This memo covers 10 crystals of three elements. For each one the table gives the band gap and effective hole mass, calculated with TPSS in VASP. All structures used here had already been relaxed with PBEsol.

```json
[
  {"crystal": "GaAlAs2", "structure": "Cm", "band gap (eV)": 1.335, "hole mass (mₑ)": 0.2},
  {"crystal": "Al2Ga3P5", "structure": "Cm", "band gap (eV)": 1.514, "hole mass (mₑ)": 0.3},
  {"crystal": "Cd3SeS2", "structure": "Cm", "band gap (eV)": 1.136, "hole mass (mₑ)": 0.3},
  {"crystal": "Sc2GaN3", "structure": "I4/mmm", "band gap (eV)": 0.445, "hole mass (mₑ)": 0.3},
  {"crystal": "Zn3CdS4", "structure": "P3m1", "band gap (eV)": 1.830, "hole mass (mₑ)": 0.5},
  {"crystal": "Si4SnC5", "structure": "P3m1", "band gap (eV)": 0.868, "hole mass (mₑ)": 0.6},
  {"crystal": "NbBiO4", "structure": "Pmn2_1", "band gap (eV)": 2.179, "hole mass (mₑ)": 1.4},
  {"crystal": "GeSO3", "structure": "P2_1/m", "band gap (eV)": 3.356, "hole mass (mₑ)": 1.5},
  {"crystal": "YTaO4", "structure": "P2/c", "band gap (eV)": 4.135, "hole mass (mₑ)": 1.9},
  {"crystal": "MgSiO3", "structure": "C2/m", "band gap (eV)": 4.700, "hole mass (mₑ)": 2.5}
]
```

I find the largest effective hole mass for MgSiO3, 2.5 mₑ, and the smallest effective hole mass for GaAlAs2, 0.2 mₑ. Effective hole mass and band gap broadly move together. Most crystals with a larger effective hole mass also have a larger band gap. One exception is Si4SnC5: its effective hole mass is larger than that of Al2Ga3P5 (0.6 mₑ against 0.3 mₑ), yet its band gap is smaller (0.868 eV against 1.514 eV). Mean effective hole mass: 1.8 mₑ for the 4 crystals that contain oxygen, 0.4 mₑ for the others.